**The elastic constant C33, elastic constant C44 and refractive index of crystals that contain germanium**

The table lists the elastic constant C33, elastic constant C44 and refractive index of 16 crystals that contain germanium. All values were calculated with PBEsol in VASP 6.6.1.

| crystal | structure | C33 (GPa) | C44 (GPa) | long-wavelength refractive index |
|---|---|---|---|---|
| Zr3Ge3N8 | R-3m | 371.7 | 63.1 | 3.06 |
| CdGeO3 | R-3 | 227.1 | 34.6 | 2.17 |
| GeCS4 | I-4 | 61.2 | 37.5 | 2.69 |
| GeO2 | P4_2/mnm | 533.4 | 142.3 | 2.10 |
| NaLiGeTeO6 | R3 | 26.1 | 16.2 | 1.82 |
| GeSe2 | I-42d | 35.4 | 21.1 | 2.86 |
| YTaSiGeO8 | I-4m2 | 486.8 | 75.8 | 2.08 |
| GeSb2O6 | P-31m | 112.9 | 39.8 | 2.31 |
| HfGeO4 | P-42_1m | 477.3 | 117.1 | 2.17 |
| SiGe5N8 | R-3m | 562.8 | 156.3 | 2.56 |
| Cd2SiGeO6 | R3 | 247.2 | 36.4 | 2.10 |
| MgZnGe2O6 | R3 | 273.7 | 56.6 | 2.00 |
| Si2GeC3 | P6_3mc | 521.1 | 147.2 | 2.73 |
| Ge5SnN8 | I-4 | 214.3 | 126.8 | 2.48 |
| GeO2 | P4_12_12 | 39.9 | 43.5 | 1.72 |
| Mg3ZnGe2O8 | P-3m1 | 327.4 | 54.4 | 1.86 |

- There is no clear tendency linking the elastic constant C44 to the refractive index here.
- Consider the 10 crystals that contain oxygen. Their refractive index averages 2.03. For all other crystals, the average is 2.73.
- The refractive index is highest for Zr3Ge3N8 (3.06). It is lowest for GeO2 (P4_12_12) (1.72).